The data set covers 16 crystals of space group P4_2/mnm. For each of them it gives the formation energy and volume per atom, calculated with r2SCAN using the unnamed plane-wave code.

```
crystal  formation energy (eV/atom)  volume per atom (Å³)
V2Al                          -0.22                13.770
Ga2MoO6                       -2.01                10.317
MgSb2O6                       -1.95                11.212
AlN                           -1.60                10.826
WO2                           -2.01                10.996
TiO2                          -3.32                10.401
FeF2                          -2.37                12.006
MgCu4P2                       -0.26                13.545
AlSb                          -0.19                30.976
In3Ru                         -0.24                22.491
Al2MoO6                       -2.72                 9.585
NbNi4P2                       -0.66                11.570
V8N                           -0.39                12.382
In2MoO6                       -1.89                12.298
MgBi2O6                       -1.39                12.718
VO2                           -2.62                 9.722
```

At the top end of the formation energy range stands AlSb with -0.19 eV/atom. The bottom end is TiO2 with -3.32 eV/atom. As a tendency, volume per atom and formation energy rise together. Entries with a larger volume per atom generally show a higher formation energy.

One exception is FeF2: its volume per atom is larger than that of AlN (12.006 Å³ against 10.826 Å³), yet its formation energy is lower, at -2.37 eV/atom against -1.60 eV/atom. With a volume per atom of 10.401 Å³ against 9.722 Å³ for VO2, TiO2 has the larger volume per atom of the two. Here too the tendency fails, since the formation energy of TiO2 (-3.32 eV/atom) is lower than that of VO2 (-2.62 eV/atom). Similar volume per atom (10.317 Å³ for Ga2MoO6, 10.401 Å³ for TiO2) goes here with a clearly different formation energy (-2.01 eV/atom and -3.32 eV/atom). In the series Al2MoO6 -2.72 eV/atom, Ga2MoO6 -2.01 eV/atom, In2MoO6 -1.89 eV/atom, only one element changes, moving down its group, and the formation energy rises step by step.